**Notes on crystals that contain nickel: volume per atom, Poisson's ratio and minimum optical phonon frequency**

The table below covers 14 crystals that contain nickel. Its columns give the volume per atom, Poisson's ratio and minimum optical phonon frequency. None of these values was measured. They come from PBE calculations in the unnamed code.

| crystal | structure | volume per atom (Å³) | Poisson's ratio | min. optical phonon at Γ (cm⁻¹) |
|---|---|---|---|---|
| Fe5Ni4Pt | Pmmm | 11.92 | 0.3025 | 48.72 |
| NiRuSi2 | P2_1 | 12.31 | 0.3034 | 132.11 |
| NiCu2Pt | C2/m | 12.69 | 0.3325 | 106.37 |
| Ni3PdSi4 | P2_1/m | 12.96 | 0.3021 | 110.26 |
| NiRu3 | P-6m2 | 13.20 | 0.2780 | 125.36 |
| Ti4CrFe2Ni | R3m | 13.26 | 0.3197 | 158.26 |
| NiRu5 | Pmn2_1 | 13.38 | 0.2795 | 79.43 |
| NiSi2 | fluorite | 13.44 | 0.3510 | 296.54 |
| TiNiSi | half-Heusler | 14.46 | 0.2525 | 292.67 |
| NiPtW2 | Pmmm | 14.59 | 0.3439 | 83.90 |
| Ni2AuSn | P4/mmm | 14.96 | 0.3728 | 55.93 |
| NbNiMo2 | Heusler | 15.21 | 0.4063 | 100.29 |
| HfTiNi2Sn2 | Pmn2_1 | 18.38 | 0.2582 | 80.83 |
| ZnNiSn2 | P-3m1 | 19.75 | 0.2999 | 110.34 |

The minimum optical phonon frequency and the Poisson's ratio do not follow each other in any clear way in this set. Of all crystals here, NbNiMo2 has the highest Poisson's ratio: 0.4063. TiNiSi has the lowest Poisson's ratio: 0.2525. Here is a pair with almost the same minimum optical phonon frequency: NiSi2 at 296.54 cm⁻¹, TiNiSi at 292.67 cm⁻¹. The Poisson's ratio tells them apart. It is 0.3510 for NiSi2 and 0.2525 for TiNiSi. The mean Poisson's ratio is 0.2768 for the 3 crystals that contain titanium. It is 0.3247 for all the others. Volumes from PBE are usually a little larger than measured ones. The densities are therefore slightly too low.